The table below lists distance to the site's neighbours, change in volume per atom and substitution energy for 11 point defects in crystals that contain phosphorus. All values were calculated with PBE in the unnamed code.

```
crystal      crystal structure                                                               defect  mean distance to neighbours (Å)  change in volume (%)  substitution energy (eV)
Nb4AsP3                     Cc                                           Se-doped, cell of 32 atoms                           2.6197                 0.636                     0.560
GaInP2                    C2/m                                           Se-doped, cell of 36 atoms                           2.7878                 0.943                    -0.986
In5As3P2                  Imm2                                           Hg-doped, cell of 30 atoms                           2.6378                -0.164                     1.222
BeCdSn2P4                  I-4                                           Ga-doped, cell of 32 atoms                           2.3979                -1.673                    -0.065
Fe4AsP                    P4mm                                           Ge-doped, cell of 24 atoms                           2.4570                -1.040                     0.216
CoWP                      Pnma                                           Mn-doped, cell of 24 atoms                           2.2613                 0.112                     0.002
Ga5In2As2P5                R3m                                           Ge-doped, cell of 42 atoms                           2.4594                 0.094                     1.203
InTlP2                      Cm  Si-doped, −2% biaxial strain in the (11-20) plane, cell of 36 atoms                           2.3190                -0.535                     0.680
Ga6SbAs3PN                  Cm                                           Si-doped, cell of 48 atoms                           2.3779                -0.333                     1.051
Ta2AsP                    Imm2                                           Si-doped, cell of 36 atoms                           2.5869                 0.330                     1.360
GaInAsP             I2_12_12_1                                           Se-doped, cell of 32 atoms                           2.6735                 1.343                     0.165
```

Crystals with a larger change in volume per atom mostly have a larger distance to the site's neighbours as well. It is a tendency, not a strict rule. Mn-doped CoWP and Ge-doped Fe4AsP go against this. Mn-doped CoWP has the larger change in volume per atom, 0.112 % against -1.040 %. Yet its distance to the site's neighbours is smaller, 2.2613 Å against 2.4570 Å. The defects carry no charge. Their energies count atoms as exchanged with the pure elements.